### Distance to the site's neighbours, change in volume per atom and substitution energy for a set of point defects in crystals that contain niobium

What follows is a table of 8 point defects in crystals that contain niobium with their distance to the site's neighbours, change in volume per atom and substitution energy, each value calculated with r2SCAN+SOC in the unnamed code.

```
crystal,crystal structure,defect,mean distance to neighbours (Å),change in volume (%),substitution energy (eV)
NbIr,P4/mmm,"Ta-doped, cell of 32 atoms",2.826,0.020,-0.176
Nb3Si,Pm-3n,"Ge-doped, cell of 32 atoms",2.880,0.390,0.286
NbS,NiAs type,"Te-doped, cell of 36 atoms",2.806,2.798,2.441
Nb3In,Pm-3n,"Ta-doped, cell of 32 atoms",3.078,0.035,0.091
Nb5Si3,P6_3/mcm,"As-doped, cell of 32 atoms",2.828,0.280,-0.049
Nb4Al3,P6/mmm,"Zn-doped, cell of 28 atoms",2.806,-0.353,0.229
Nb,bcc,"Al-doped, cell of 32 atoms",2.862,-0.607,-0.850
KNbO3,Amm2,"Ba-doped, cell of 30 atoms",2.820,-0.567,-2.138
```

As far as this table goes, the distance to the site's neighbours shows no clear dependence on the substitution energy.

The defects are all neutral, and their energies refer to atoms exchanged with the pure elements.